### Table of minimum optical phonon frequency and bulk modulus for crystals of four elements

Each row holds one of 16 crystals of four elements. The columns give minimum optical phonon frequency and bulk modulus. The values come from calculations with SevenNet-0 in SevenNet.

| crystal | min. optical phonon at Γ (cm⁻¹) | bulk modulus (GPa) |
|---|---|---|
| BaSrI2F2 (P2_1/m) | 20.06 | 16.7 |
| KIn2AgSe2 (P-3m1) | 42.07 | 35.7 |
| CuSbSO (R3m) | 54.61 | 49.4 |
| CaLuAl4Ge4 (P2/m) | 46.56 | 60.9 |
| K2TaNbS6 (Fm-3m) | −164.46 | 67.1 |
| Gd2GaAu2Sb (P-6m2) | −56.32 | 72.8 |
| Ba2NbInO6 (Amm2) | 71.95 | 100.4 |
| Zn2Al2CdO6 (R3m) | 47.51 | 149.2 |
| Hf2TiNbSi4 (Pm) | 79.81 | 155.7 |
| ScAlIn2O6 (P-6m2) | 77.93 | 169.2 |
| Zr2TiSiO8 (I-4) | 126.93 | 197.1 |
| HfSiSn2O8 (Pmmm) | −42.02 | 209.8 |
| Sc2AlGa2N5 (R3m) | 81.02 | 215.2 |
| FeCoNiRe (Pmmm) | 103.30 | 250.4 |
| ZrHf2TiN4 (R3m) | 80.88 | 271.8 |
| TiNb3CN3 (R3m) | 83.36 | 284.0 |

A higher minimum optical phonon frequency mostly goes with a higher bulk modulus. This is a tendency, not a strict rule. The tendency fails for CuSbSO and HfSiSn2O8. The minimum optical phonon frequency is 54.61 cm⁻¹ for CuSbSO and −42.02 cm⁻¹ for HfSiSn2O8. The bulk modulus is 49.4 GPa for CuSbSO and 209.8 GPa for HfSiSn2O8, so that of CuSbSO is lower. Compare Hf2TiNbSi4 and ZrHf2TiN4. Their minimum optical phonon frequency is almost equal: 79.81 cm⁻¹ and 80.88 cm⁻¹. Their bulk modulus is not: 155.7 GPa and 271.8 GPa. The table gives imaginary phonon frequencies with a negative sign. Any such entry indicates that this form of the structure is unstable. Calculations of this kind do not show whether all of these crystals can be made. Some of them exist only on paper.